**Minimum direct gap and ionisation energy computed for films that contain arsenic**

The table below lists the minimum direct gap and ionisation energy of 8 films that contain arsenic, all calculated with HSE03 in VASP. All structures were relaxed with r2SCAN before these calculations.

<table>
<tr><th>crystal</th><th>crystal structure</th><th>film</th><th>minimum direct gap (eV)</th><th>ionisation energy (eV)</th></tr>
<tr><td>Ga5Sb2As2P(11-20)</td><td>R3m</td><td>4.1 Å</td><td>2.041</td><td>5.438</td></tr>
<tr><td>Ga3AsN2(010)</td><td>Cmc2_1</td><td>8.9 Å</td><td>2.016</td><td>5.586</td></tr>
<tr><td>BAs(110)</td><td>zinc blende</td><td>8.5 Å</td><td>1.896</td><td>5.566</td></tr>
<tr><td>Ga2InAs3(010)</td><td>Imm2</td><td>6.2 Å</td><td>1.328</td><td>5.287</td></tr>
<tr><td>GaIn2SbAs2(100)</td><td>Imm2</td><td>6.5 Å</td><td>1.206</td><td>5.165</td></tr>
<tr><td>GaAs(001)</td><td>Pa-3</td><td>10.6 Å</td><td>1.059</td><td>5.037</td></tr>
<tr><td>Ga3Sb2As(100)</td><td>I-4m2</td><td>6.3 Å</td><td>0.782</td><td>4.906</td></tr>
<tr><td>InAs(001)</td><td>Pa-3</td><td>11.3 Å</td><td>0.722</td><td>5.010</td></tr>
</table>

Ga3AsN2(010) stands out with the highest ionisation energy, 5.586 eV, whereas the lowest value, 4.906 eV, is found for Ga3Sb2As(100). The ionisation energy tends to follow the minimum direct gap, being higher for most crystals whose minimum direct gap is larger. A counterexample is Ga5Sb2As2P(11-20), whose minimum direct gap (2.041 eV) is larger than that of Ga3AsN2(010) (2.016 eV) but whose ionisation energy (5.438 eV) is lower than the value for Ga3AsN2(010) (5.586 eV).